This table holds calculated mean nearest-neighbour distance, shear modulus and band gap for 9 crystals that contain magnesium. The calculations used LDA and were run in VASP.

```
crystal,structure,mean nearest-neighbour distance (Å),shear modulus (GPa),band gap (eV)
MgTiB4,Pmmm,1.95,200,0.000
Mg3ZnO4,P4/mmm,2.08,120,2.796
CaMg4O5,Immm,2.09,116,4.417
Mg2Ni,I4/mcm,2.59,34,0.000
Y3MgTl2,P-3m1,3.11,31,0.000
Mg2Sn,antifluorite,2.89,30,0.000
MgZn2Se3,P3m1,2.43,24,1.468
LiMg3,Fm-3m,2.98,19,0.000
LiMg,CsCl type,2.91,19,0.000
```

The shear modulus and the mean nearest-neighbour distance tend to move in opposite directions in this set. The tendency does not hold for Y3MgTl2 and MgZn2Se3. With 31 GPa against 24 GPa, Y3MgTl2 has the higher shear modulus, but its mean nearest-neighbour distance, 3.11 Å, is larger than that of MgZn2Se3, 2.43 Å.